### Density and volume per atom across crystals of space group P2_1/c that contain oxygen

So what we're looking at is density and volume per atom for 6 crystals of space group P2_1/c that contain oxygen, all calculated with PET-OMat-S in UPET 0.3.1.

| crystal | density (g/cm³) | volume per atom (Å³) |
|---|---|---|
| BaLa2ZrO6 | 5.7 | 17.5 |
| VP2O7 | 2.8 | 13.5 |
| HfO2 | 10.0 | 11.7 |
| IrWO4 | 10.5 | 11.6 |
| HfSnO4 | 7.9 | 12.7 |
| MgAlPO5 | 2.6 | 12.8 |

Now compare volume per atom with density: crystals with a larger volume per atom mostly have a lower density. Not every crystal fits, though. BaLa2ZrO6 has a volume per atom of 17.5 Å³ against 12.8 Å³ for MgAlPO5, but its density, at 5.7 g/cm³, is higher than the 2.6 g/cm³ of MgAlPO5. For BaLa2ZrO6, the volume per atom is larger than for MgAlPO5, yet the density is higher. Since density is mean atomic mass over volume per atom, the heavier average atom of BaLa2ZrO6 (60 u compared with 20 u) accounts for this. For HfSnO4 and MgAlPO5 the volume per atom hardly differs (12.7 Å³ and 12.8 Å³), while the density clearly does (7.9 g/cm³ and 2.6 g/cm³).